### Crystals of space group Amm2 that contain gold: volume per atom and shear modulus

For 9 crystals of space group Amm2 that contain gold we calculated volume per atom and shear modulus with PET-OMAD-S, using UPET 0.3.1, and collected the results in the table. Unlike the other columns, the mean atomic mass comes from the formula and was not calculated.

| crystal | mean atomic mass (u) | volume per atom (Å³) | shear modulus (GPa) |
|---|---|---|---|
| AgAu2Pt3 | 181.2 | 15.880 | 51.0 |
| Cu3Au3Bi2 | 149.9 | 18.192 | 14.6 |
| In2Cu3Au3 | 126.4 | 16.083 | 23.5 |
| Sr3Ca3Au2Hg2 | 117.8 | 30.326 | 13.5 |
| Sr3Ca3ZnAu2Hg | 104.3 | 29.911 | 14.3 |
| Sr3Ca3Zn2Au2 | 90.8 | 29.495 | 13.7 |
| Sc3CuAu2Si3 | 75.2 | 16.308 | 67.7 |
| Na4Au2SeC | 72.1 | 20.114 | 10.1 |
| Sc3Cu2AuSi3 | 60.4 | 15.680 | 74.9 |

The shear modulus and the volume per atom tend to move in opposite directions: a higher shear modulus usually comes with a smaller volume per atom. Sr3Ca3ZnAu2Hg and Na4Au2SeC go against this. The shear modulus is 14.3 GPa for Sr3Ca3ZnAu2Hg and 10.1 GPa for Na4Au2SeC, while the volume per atom is 29.911 Å³ for Sr3Ca3ZnAu2Hg and 20.114 Å³ for Na4Au2SeC, so Sr3Ca3ZnAu2Hg has the larger volume per atom despite its higher shear modulus. Averaged over the 3 crystals that contain calcium, the shear modulus is 13.8 GPa, against 40.3 GPa for the rest.